### Crystals that contain arsenic: elastic constant C13 and Debye temperature

For 16 crystals that contain arsenic, the elastic constant C13 and Debye temperature were calculated in MACE at the MACE-MPA-0 level and are listed in the table.

```
crystal       structure  C13 (GPa)  elastic Debye temperature (K)
LiHgAs3O6            R3       6.68                            178
CaCdAsBr          P-6m2      13.55                            149
AlGa3SbAs3         P3m1      29.68                            272
In4CdAs4Te          R3m      30.50                            194
GaIn5As5P          P3m1      32.04                            228
In6As3P2N          P31m      37.10                            236
GaAlAs2            P3m1      40.99                            320
GaAlAs2             R3m      41.06                            326
Al2Ga4As5P         P3m1      41.20                            331
Ga3B2SbAs3N3       P31m      42.23                            314
BeCdSn2As4        I-42m      48.23                            230
Al4B4Sb5As3        P3m1      52.05                            305
GaIn2AsP2         I-4m2      52.26                            276
Al4GaSb2As3       I-4m2      54.46                            298
Hf4BiAsP2         P-6m2     104.71                            313
MnWAsP             P3m1     140.11                            429
```

- MnWAsP has the highest Debye temperature, at 429 K. CaCdAsBr has the lowest, at 149 K.
- Sorting by Debye temperature roughly sorts by elastic constant C13 too: a higher Debye temperature mostly goes with a higher elastic constant C13.
- GaAlAs2 (P3m1) and GaIn2AsP2 break the pattern. GaAlAs2 (P3m1) has the higher Debye temperature, 320 K to 276 K, but its elastic constant C13 is lower, 40.99 GPa to 52.26 GPa.